### Density of states near the Fermi level and work function in films with (0001) faces, computed values

Below are 9 films with (0001) faces. We calculated their density of states near the Fermi level and work function with LDA, using VASP. Before these calculations, the structures were relaxed with a different method, PBE.

```
crystal         crystal structure                    film  DOS within 0.2 eV of the Fermi level (states/eV per atom)  work function (eV)
Ti2O3(0001)                  R-3c                   7.0 Å                                                      1.244               3.359
Sc(0001)                      hcp                  10.3 Å                                                      2.743               3.597
MnFe3Co(0001)                   –  8 Å, Mn at the surface                                                      1.395               3.942
Mg2MnAu(0001)                   –  8 Å, Mn at the surface                                                      0.528               3.961
Ti3Sn(0001)                     –  7 Å, Sn at the surface                                                      2.062               4.457
Ti9In2Sn(0001)                  –  7 Å, In at the surface                                                      1.615               4.508
Nb3Te4(0001)               P6_3/m                   9.1 Å                                                      0.876               4.697
Fe3CoNi(0001)                   –  8 Å, Ni at the surface                                                      0.989               4.732
TaCo3(0001)                  R-3m                  10.4 Å                                                      1.651               5.333
```

- The work function is largest for TaCo3(0001) (5.333 eV) and smallest for Ti2O3(0001) (3.359 eV).
- The work function does not tell you much about the density of states near the Fermi level here. We see no clear trend.
- 3 crystals in the table contain cobalt. Their mean work function is 4.669 eV. For the others, the mean is 4.096 eV.